## Calculated mean nearest-neighbour distance and energy above the bulk for sheets that contain tellurium

This covers 12 sheets that contain tellurium. For each one the table gives mean nearest-neighbour distance and energy above the bulk, calculated with CHGNet 0.3.0+D3(BJ) in the chgnet package.

```
crystal              form  mean nearest-neighbour distance (Å)  energy above the bulk (J/m²)
MnBi2Te4     single layer                               2.9427                          0.34
MnBi2Te2Se2      2 layers                               2.8716                          0.35
Bi2Te3           2 layers                               3.0973                          0.36
Sb2Te3           3 layers                               3.0215                          0.38
BiSbTe3          3 layers                               3.0534                          0.38
Sb4Te3Se3    single layer                               2.8957                          0.38
Sb2Te2Se         3 layers                               2.9765                          0.39
Ga2TeSe      single layer                               2.5133                          0.41
As2Te3       single layer                               2.7784                          0.54
W2TeS3           2 layers                               2.4530                          0.55
MoTeSe       single layer                               2.6106                          0.62
WTeSe            3 layers                               2.6153                          0.64
```

WTeSe has the highest energy above the bulk, at 0.64 J/m². MnBi2Te4 has the lowest, at 0.34 J/m². If you sort by energy above the bulk, the mean nearest-neighbour distance mostly drops as you go. A higher energy above the bulk tends to mean a smaller mean nearest-neighbour distance.

Compare Sb2Te3 with MnBi2Te2Se2. Sb2Te3 has a higher energy above the bulk (0.38 J/m² against 0.35 J/m²). Its mean nearest-neighbour distance, though, is larger: 3.0215 Å against 2.8716 Å. The 4 crystals that contain bismuth have a mean energy above the bulk of 0.36 J/m². The others average 0.49 J/m².